The following table covers 17 crystals of three elements. It shows their calculated volume per atom and density, obtained with PBE in VASP. Unlike the other columns, the mean atomic mass was not computed. It is simply read off from the formula.

| crystal | structure | mean atomic mass (u) | volume per atom (Å³) | density (g/cm³) |
|---|---|---|---|---|
| Sn3Se2S | P1 | 91.02 | 27.9 | 5.4 |
| MgSi3N2 | R-3m | 22.76 | 13.5 | 2.8 |
| LuAg3P4 | P-3m1 | 77.81 | 18.6 | 7.0 |
| MgSi2N | P6/mmm | 23.62 | 18.2 | 2.2 |
| ZrSn2S3 | P-3m1 | 70.80 | 23.7 | 5.0 |
| La3AlN4 | P3m1 | 62.47 | 19.4 | 5.3 |
| Mg2ZnS3 | P2_1 | 35.03 | 22.1 | 2.6 |
| Al3In8N12 | Cm | 50.76 | 14.9 | 5.6 |
| ErInC | Pmmm | 98.03 | 18.7 | 8.7 |
| Ni2Te2O | I4/mmm | 77.72 | 17.7 | 7.3 |
| Ga2PdS2 | P-3m1 | 62.00 | 18.6 | 5.5 |
| BaBi2O3 | P6/mmm | 100.55 | 19.5 | 8.6 |
| NbSnSe4 | P4/mmm | 87.92 | 24.1 | 6.0 |
| KSiH | P4/nmm | 22.73 | 21.8 | 1.7 |
| BaTa3O2 | P-4m2 | 118.70 | 18.6 | 10.6 |
| InCdI3 | cubic perovskite | 121.59 | 42.5 | 4.7 |
| ScAl3N3 | P-3m1 | 23.99 | 19.7 | 2.0 |

- On the whole, a higher density goes with a higher mean atomic mass in this table. A few crystals may not follow this.
- Not every pair fits. Compare Ni2Te2O (density 7.3 g/cm³, mean atomic mass 77.72 u) with InCdI3 (density 4.7 g/cm³, mean atomic mass 121.59 u). The density is higher for Ni2Te2O, and yet the mean atomic mass is lower.
- At first sight it is odd that InCdI3 is less dense than Ni2Te2O, since its atoms are heavier. The volume per atom explains it. It is 42.5 Å³ for InCdI3 and 17.7 Å³ for Ni2Te2O. Because density is mass over volume, this difference outweighs the larger mass.
- The density is highest for BaTa3O2 (10.6 g/cm³) and lowest for KSiH (1.7 g/cm³).
- For the density, a mean of 8.8 g/cm³ holds for the 3 crystals that contain oxygen, and a mean of 4.6 g/cm³ for the others.